# Crystals of space group F-43m that contain antimony compared by density and mean nearest-neighbour distance

Below are density and mean nearest-neighbour distance of 14 crystals of space group F-43m that contain antimony. None of the values is measured. They were computed in MACE with MACE-MPA-0. Mean atomic mass is derived from the formula. It is not an output of the calculations.

| crystal | mean atomic mass (u) | density (g/cm³) | mean nearest-neighbour distance (Å) |
|---|---|---|---|
| Li5SbO | 25 | 2.39 | 2.1583 |
| Al2SbAs | 63 | 3.95 | 2.5357 |
| GaAlSb2 | 85 | 4.73 | 2.6858 |
| KSrNbSbO6 | 44 | 5.15 | 2.2092 |
| Li2CuSb | 50 | 5.27 | 2.7323 |
| Li2AgSb | 61 | 5.58 | 2.8664 |
| BaNaCeSbO6 | 52 | 5.65 | 2.2312 |
| SrCaDySbO6 | 51 | 5.79 | 2.1992 |
| BaSrDySbO6 | 61 | 6.65 | 2.2245 |
| Li2AuSb | 83 | 7.69 | 2.8578 |
| Li2PtSb | 83 | 8.66 | 2.7415 |
| Mn2FeSb | 72 | 8.79 | 2.6028 |
| Mn2CoSb | 73 | 8.83 | 2.6086 |
| Cu2AuSb | 111 | 10.80 | 2.8133 |

The mean nearest-neighbour distance and the mean atomic mass tend to rise together. Crystals with a larger mean nearest-neighbour distance mostly have a higher mean atomic mass. Not every pair fits. For Li2AgSb, the mean nearest-neighbour distance is 2.8664 Å, larger than the 2.6858 Å of GaAlSb2. Its mean atomic mass of 61 u is lower than the 85 u of GaAlSb2. The series Li2CuSb 2.7323 Å, Li2AgSb 2.8664 Å, Li2AuSb 2.8578 Å changes one element, moving down its group. The mean nearest-neighbour distance rises at some steps and falls at others.